We calculate the effective hole mass and effective electron mass of 7 crystals that contain aluminium with LDA in SIESTA, and the following table reports the results. Before these calculations, we relax the crystal structures with PBEsol. Unlike the other columns, the mean atomic mass requires no calculation, since the formula determines it.

\begin{tabular}{lrrr}
\hline
crystal & mean atomic mass (u) & hole mass (mₑ) & electron mass (mₑ) \\
\hline
Al2GaBN4 (I-42m) & 23.82 & 0.633 & 0.38 \\
AlN (wurtzite) & 20.49 & 0.651 & 0.31 \\
YAlGaInO6 (R3) & 39.64 & 2.101 & 0.33 \\
Al3InSb2P2 (Fmm2) & 62.65 & 0.181 & 0.16 \\
AlGa3O6 (Cm) & 33.21 & 3.944 & 0.27 \\
Al2GaIn2As2P3 (Pm) & 59.61 & 0.213 & 0.11 \\
Al2SbAs (F-43m) & 62.66 & 0.182 & 0.09 \\
\hline
\end{tabular}

For the effective hole mass, AlGa3O6 marks the upper end of the table at 3.944 mₑ, and Al3InSb2P2 marks the lower end at 0.181 mₑ. The effective hole mass and the mean atomic mass largely run against each other: where the effective hole mass is larger, the mean atomic mass is usually lower. Compare YAlGaInO6 with Al2GaBN4. The effective hole mass of YAlGaInO6 is larger (2.101 mₑ against 0.633 mₑ), while its mean atomic mass is higher (39.64 u against 23.82 u). The 4 crystals that contain gallium have a mean effective hole mass of 1.723 mₑ, the others one of 0.338 mₑ.